# Calculated distance to the site's neighbours and change in volume per atom of point defects in crystals that contain silicon

For this screening we calculated the distance to the site's neighbours and change in volume per atom of 12 point defects in crystals that contain silicon using PET-OMAD-S as implemented in UPET, and the results are collected in the table.

```
crystal    crystal structure                                            defect  mean distance to neighbours (Å)  change in volume (%)
CaIn2Si2                P4mm                                            25% Pb                             3.30                  -0.9
ZrTiSi2               P2_1/m                                            25% Al                             2.69                   3.2
PtSi                    Pnma                                            25% Ga                             2.63                   1.2
Si5Sn7                  P3m1                                          4.76% Al                             2.61                  -1.4
Si3Ge5Sn2                R3m                        As-doped, cell of 30 atoms                             2.56                   0.5
SiGe2Pb                  R3m                        Ga-doped, cell of 28 atoms                             2.50                   0.0
CdSiP2                 I-42d                                            10% Ga                             2.41                  -0.8
Si2Ge                     Cm                                           6.25% P                             2.37                  -0.5
Si3Ge                   P2/m                         P-doped, cell of 32 atoms                             2.36                  -0.4
VCoSi                  I-4m2     25% Ni, −1% biaxial strain in the (001) plane                             2.33                   0.2
Si3C                   P-4m2  3.33% P, +1.2% biaxial strain in the (001) plane                             2.26                  -0.8
SiGeO4               P-42_1m                        Al-doped, cell of 24 atoms                             1.88                  -0.4
```

Across this set, knowing the change in volume per atom of a crystal says little about its distance to the site's neighbours. Among these crystals, ZrTiSi2 with 25% Al has the largest change in volume per atom, at 3.2 %, while Si5Sn7 with 4.76% Al has the smallest change in volume per atom, at -1.4 %.